Here we list 11 crystals that contain sodium together with their band gap, density and mean nearest-neighbour distance. The values are results of LDA calculations that we run in SIESTA.

| crystal | band gap (eV) | density (g/cm³) | mean nearest-neighbour distance (Å) |
|---|---|---|---|
| NaF (rock salt) | 6.38 | 3.019 | 2.26 |
| Na3Li3Br2Cl4 (C2/m) | 4.98 | 2.790 | 2.58 |
| NaLi7Se4 (P-43m) | 3.19 | 2.962 | 2.57 |
| NaZnHCl2 (Pmmm) | 2.11 | 3.302 | 2.27 |
| NaAl2AgSe4 (I-4) | 1.79 | 4.262 | 2.46 |
| NaGaTe2 (I-42d) | 1.44 | 4.487 | 2.72 |
| NaS (P6_3/mmc) | 1.11 | 2.229 | 2.50 |
| RbNaPb2I6 (P4/mmm) | 1.04 | 4.522 | 3.34 |
| NaBiPI (R3m) | 1.03 | 5.784 | 2.89 |
| Na3Ga2Tl3N6 (P-6) | 0.00 | 7.074 | 2.05 |
| NaFeAs (P4/nmm) | 0.00 | 5.178 | 2.51 |

As a rule, where the band gap is larger, the density is lower. The tendency does not hold for NaF and NaS. With 6.38 eV against 1.11 eV, NaF has the larger band gap, yet its density (3.019 g/cm³) is higher than that of NaS (2.229 g/cm³). For density, the values run between 2.229 g/cm³ for NaS and 7.074 g/cm³ for Na3Ga2Tl3N6. LDA usually gives volumes slightly smaller than measured, and so densities slightly too high. Calculations of this kind do not show whether all of these crystals can be made, and some of them exist only on paper.